## Crystals that contain nitrogen: minimum optical phonon frequency and shear modulus

The 7 crystals that contain nitrogen in the table below are compared by their minimum optical phonon frequency and shear modulus, which were computed with SevenNet at the SevenNet-l3i5 level. The column for mean atomic mass follows from the formula alone and is therefore not a calculated result.

| crystal | structure | min. optical phonon at Γ (cm⁻¹) | shear modulus (GPa) | mean atomic mass (u) |
|---|---|---|---|---|
| Nb4VN5 | I4/m | -68.04 | 79 | 49.26 |
| MoN | wurtzite | 47.56 | 46 | 54.98 |
| Al2Ga3InN6 | Pm | 99.37 | 85 | 38.50 |
| Ti3InN4 | Pm-3m | 135.40 | 117 | 39.31 |
| HfTi4N5 | C2/m | 123.38 | 136 | 44.00 |
| Sr4InAuN2 | Amm2 | 31.86 | 19 | 86.29 |
| Sn2SN2 | Immm | -101.75 | 49 | 59.50 |

Crystals with a higher shear modulus tend to have a lower mean atomic mass, although this is a general tendency and not a strict rule. When HfTi4N5 and Al2Ga3InN6 are compared, the tendency is reversed: HfTi4N5 has the higher shear modulus, 136 GPa against 85 GPa, yet its mean atomic mass is higher, 44.00 u against 38.50 u. At 136 GPa, the shear modulus of HfTi4N5 is the highest in the table, whereas Sr4InAuN2 has the lowest shear modulus, with 19 GPa.

In the table, a negative frequency stands for an imaginary one, which means that the structure is not stable in this form.